Here are 12 crystals with the half-Heusler structure with their elastic constant C11 and lattice parameter a. The values were calculated with PET-MAD-S 1.6, using UPET 0.3.1.

| crystal | C11 (GPa) | a (Å) |
|---|---|---|
| HfNF | 468.87 | 5.14 |
| HfPtSi | 246.35 | 6.06 |
| HfPtGe | 203.83 | 6.12 |
| ZrPtGe | 193.84 | 6.17 |
| YPdBi | 123.89 | 6.68 |
| YInPd | 120.10 | 6.65 |
| ZnAgP | 109.06 | 5.95 |
| YCdPd | 98.05 | 6.64 |
| InAuPd | 97.65 | 6.29 |
| LiScSn | 77.93 | 6.31 |
| CaHgBi | 52.61 | 7.17 |
| InAgSn | 45.20 | 6.78 |

The lattice parameter a and the elastic constant C11 mostly move in opposite directions here, with a larger lattice parameter a usually meaning a lower elastic constant C11. An example that does not fit is YPdBi, whose lattice parameter a of 6.68 Å is larger than the 6.29 Å of InAuPd, while its elastic constant C11, at 123.89 GPa, is higher than the 97.65 GPa of InAuPd. HfNF has the highest elastic constant C11 in the table, at 468.87 GPa. The lowest elastic constant C11 belongs to InAgSn, at 45.20 GPa.